### Calculated elastic constant C44, elastic constant C11 and minimum optical phonon frequency for crystals of three elements

Below you will find 13 crystals of three elements. Their elastic constant C44, elastic constant C11 and minimum optical phonon frequency were calculated with PBEsol, and VASP 6.6.1 was the program used.

```
crystal  structure  C44 (GPa)  C11 (GPa)  min. optical phonon at Γ (cm⁻¹)
Ca2SbI        R-3m       15.5      53.91                             52.1
ZrTiGe      P4/nmm       53.1     139.68                            105.6
SrZrO3      P4/mbm       90.4     242.75                             21.3
Li2GaIr      F-43m       74.3     132.48                            175.2
NiRuGe2     P4/mmm       39.4     282.58                            105.2
Zr2CN         R-3m      195.0     490.46                            172.5
Ti2BrN       P-6m2       78.7     306.47                            164.8
LiAg2Ge    Heusler       55.6      92.07                             96.3
VSnH         P-6m2      107.0     207.60                            192.5
Cd2HgS3       P3m1       14.7      90.39                             28.3
CrMoN2       P-3m1      288.6     635.43                            183.3
KTlBr2       P-3m1       11.9      22.50                             40.0
Na3LiO2       R-3m        1.9      50.11                            -82.3
```

A quick scan shows that the elastic constant C11 ranges from 22.50 GPa for KTlBr2 up to 635.43 GPa for CrMoN2. Next, compare elastic constant C11 and elastic constant C44. In this table, a higher elastic constant C11 usually goes along with a higher elastic constant C44. Looking closely, NiRuGe2 and Li2GaIr do not fit the pattern. The elastic constant C11 is 282.58 GPa for NiRuGe2 and 132.48 GPa for Li2GaIr, while the elastic constant C44 is 39.4 GPa for NiRuGe2 and 74.3 GPa for Li2GaIr, so the elastic constant C44 of NiRuGe2 is lower. Likewise, comparing Ti2BrN and VSnH shows that the tendency does not always hold. The elastic constant C11 is higher for Ti2BrN (306.47 GPa) than for VSnH (207.60 GPa), but the elastic constant C44 is lower for Ti2BrN (78.7 GPa) than for VSnH (107.0 GPa). Splitting the table into two groups helps. Those that contain nitrogen, 3 crystals in all, average 477.45 GPa in elastic constant C11, compared with 131.41 GPa for the rest. Whenever a phonon frequency in the table is negative, read it as an imaginary frequency. This means that the structure, as given, is not stable.